Calculated values of lattice parameter a, lattice thermal conductivity at 300 K, minimum optical phonon frequency and density across crystals of space group P-43m that contain arsenic

The table below lists the calculated lattice parameter a, lattice thermal conductivity at 300 K, minimum optical phonon frequency and density of 6 crystals of space group P-43m that contain arsenic. All values were obtained with r2SCAN in VASP.

```
crystal   a (Å)  lattice thermal conductivity at 300 K (W/(m K))  min. optical phonon at Γ (cm⁻¹)  density (g/cm³)
Ga4BiAs3   5.84                                             15.9                               59             5.94
Ga3InAs4   5.78                                             24.2                               63             5.36
Ga4SbAs3   5.79                                             27.2                               76             5.36
Ga4As3P    5.61                                             39.1                               89             5.02
In4AsP3    5.95                                             44.7                               63             4.93
Ga4AsP3    5.50                                             50.6                              102             4.45
```

Crystals with a higher lattice thermal conductivity at 300 K tend to have a lower density. The lattice thermal conductivity at 300 K ranges from 15.9 W/(m K) for Ga4BiAs3 up to 50.6 W/(m K) for Ga4AsP3. Averaged over the 3 crystals that contain phosphorus, the lattice thermal conductivity at 300 K is 44.8 W/(m K), compared with 22.4 W/(m K) for the remaining ones.